# Calculated Poisson's ratio, elastic constant C44, static permittivity and bulk modulus of crystals that contain barium

Using VASP and PBEsol, we calculated the Poisson's ratio, elastic constant C44, static permittivity and bulk modulus for 11 crystals that contain barium, and the table shows the results.

| crystal | structure | Poisson's ratio | C44 (GPa) | static relative permittivity | bulk modulus (GPa) |
|---|---|---|---|---|---|
| BaTe | rock salt | 0.2660 | 11.0 | 12.79 | 32 |
| BaMgC2O6 | R-3m | 0.3096 | 17.4 | 9.46 | 80 |
| Ba2ZrHfO6 | Fm-3m | 0.2436 | 91.8 | 52.23 | 168 |
| BaPbF6 | R-3m | 0.3301 | 15.5 | 11.51 | 52 |
| Ba2MgSO6 | Fm-3m | 0.2650 | 114.2 | 20.84 | 138 |
| BaTeO4 | I4_1/a | 0.3266 | 24.1 | 11.15 | 62 |
| BaCaC2O6 | R-3m | 0.3571 | 9.8 | 12.26 | 65 |
| BaTaSbO6 | P312 | 0.3138 | 33.6 | 12.79 | 92 |
| Ba2CuClO2 | R-3m | 0.3564 | 14.1 | 8.82 | 48 |
| Ba2CaMoO6 | Fm-3m | 0.2685 | 55.5 | 40.19 | 123 |
| BaSe | rock salt | 0.2623 | 15.4 | 13.60 | 40 |

No crystal in the table exceeds the static permittivity of Ba2ZrHfO6, at 52.23, and none falls below that of Ba2CuClO2, at 8.82. The static permittivity generally moves against the Poisson's ratio. Crystals with a higher Poisson's ratio mostly show a lower static permittivity, even if not all of them do. Not every crystal fits. BaCaC2O6 has a Poisson's ratio of 0.3571 and BaMgC2O6 one of 0.3096, so the Poisson's ratio of BaCaC2O6 is higher. Yet the static permittivity of BaCaC2O6 is higher: 12.26 against 9.46. With 0.2650 and 0.2685, Ba2MgSO6 and Ba2CaMoO6 are almost twins in Poisson's ratio. Their static permittivity is another matter: 20.84 for Ba2MgSO6, 40.19 for Ba2CaMoO6.